Mean nearest-neighbour distance and density of states near the Fermi level across films that contain zirconium, calculated values

For 10 films that contain zirconium I calculated the mean nearest-neighbour distance and density of states near the Fermi level with PBEsol in the unnamed code. The results are in the table that follows.

| crystal | crystal structure | film | mean nearest-neighbour distance (Å) | DOS within 0.2 eV of the Fermi level (states/eV per atom) |
|---|---|---|---|---|
| Zr2Fe(101) | I4/mcm | 4.2 Å | 2.421 | 1.3 |
| Zr2Ga(100) | I4/mcm | 13.2 Å | 2.742 | 1.0 |
| ZrSi(001) | Pnma | 7.9 Å | 2.550 | 0.9 |
| Zr2AlC(10-10) | P6_3/mmc | 8.5 Å | 2.379 | 0.6 |
| ZrHfSi2(001) | – | 12 Å, Zr at the surface | 2.543 | 0.6 |
| Zr2Hf2CN3(11-20) | R3m | 4.8 Å | 2.182 | 0.5 |
| ScZrGa2Ge2(010) | Amm2 | 7.7 Å | 2.734 | 0.5 |
| Zr2AsN(110) | P4/mmm | 10.1 Å | 2.292 | 0.5 |
| ZrNb3C4(11-20) | R-3m | 6.4 Å | 2.121 | 0.4 |
| ZrTa2C3(100) | P2_1/m | 16.6 Å | 2.179 | 0.3 |

In general, a higher density of states near the Fermi level goes with a larger mean nearest-neighbour distance in this set, with some exceptions. I find that Zr2Fe(101) and ScZrGa2Ge2(010) break the tendency. Zr2Fe(101) has the higher density of states near the Fermi level (1.3 states/eV per atom to 0.5 states/eV per atom), while its mean nearest-neighbour distance, 2.421 Å, is smaller than that of ScZrGa2Ge2(010), 2.734 Å.